## Computed static permittivity, refractive index and band gap for crystals that contain arsenic

The table below lists the static permittivity, refractive index and band gap of 6 crystals that contain arsenic, all calculated with r2SCAN in the unnamed plane-wave code.

| crystal | static relative permittivity | long-wavelength refractive index | band gap (eV) |
|---|---|---|---|
| B2AsP (Cm) | 9.04 | 3.0 | 1.237 |
| BAs (wurtzite) | 9.21 | 3.0 | 1.327 |
| Zr2AsP3S12 (Pm) | 9.34 | 2.4 | 1.698 |
| Al4AsP3 (Cm) | 9.68 | 2.7 | 1.808 |
| MgSiAsP (I2_12_12_1) | 10.48 | 2.9 | 1.559 |
| NaMgAs (P4/nmm) | 15.93 | 2.6 | 1.698 |

The band gap ranges from 1.237 eV for B2AsP to 1.808 eV for Al4AsP3. On the whole, the refractive index is lower where the band gap is larger. Al4AsP3 and Zr2AsP3S12 go against this trend. Al4AsP3 has the larger band gap of the two (1.808 eV against 1.698 eV), yet its refractive index, 2.7, is higher than that of Zr2AsP3S12, 2.4.